**Calculated Fermi velocity and Debye temperature for crystals of two elements**

This table covers Fermi velocity and Debye temperature for 9 crystals of two elements. The numbers come from calculations. They were run in the unnamed plane-wave code with PBEsol.

<table>
<tr><th>crystal</th><th>mean Fermi velocity (×10⁵ m/s)</th><th>elastic Debye temperature (K)</th></tr>
<tr><td>In3Au (Pmm2)</td><td>12.426</td><td>91.5</td></tr>
<tr><td>AgAu (P4/mmm)</td><td>11.819</td><td>200.1</td></tr>
<tr><td>MgCu2 (P6/mmm)</td><td>10.217</td><td>361.1</td></tr>
<tr><td>Zn3Ni (Cu3Au type)</td><td>9.205</td><td>346.1</td></tr>
<tr><td>AuPt (R-3m)</td><td>6.347</td><td>216.8</td></tr>
<tr><td>ZrAg (P4/mmm)</td><td>5.314</td><td>257.4</td></tr>
<tr><td>ZrW (Cmmm)</td><td>5.253</td><td>252.0</td></tr>
<tr><td>VNi2 (Immm)</td><td>3.505</td><td>512.2</td></tr>
<tr><td>CoCu3 (Cu3Au type)</td><td>1.967</td><td>381.5</td></tr>
</table>

Among these crystals, VNi2 has the highest Debye temperature. In3Au has the lowest one. The Fermi velocity tends to go against the Debye temperature. Crystals whose Debye temperature is higher mostly have a Fermi velocity that is lower. Not every pair fits. MgCu2 has the higher Debye temperature, 361.1 K compared with 252.0 K for ZrW. Its Fermi velocity, 10.217 ×10⁵ m/s, is higher than the 5.253 ×10⁵ m/s of ZrW.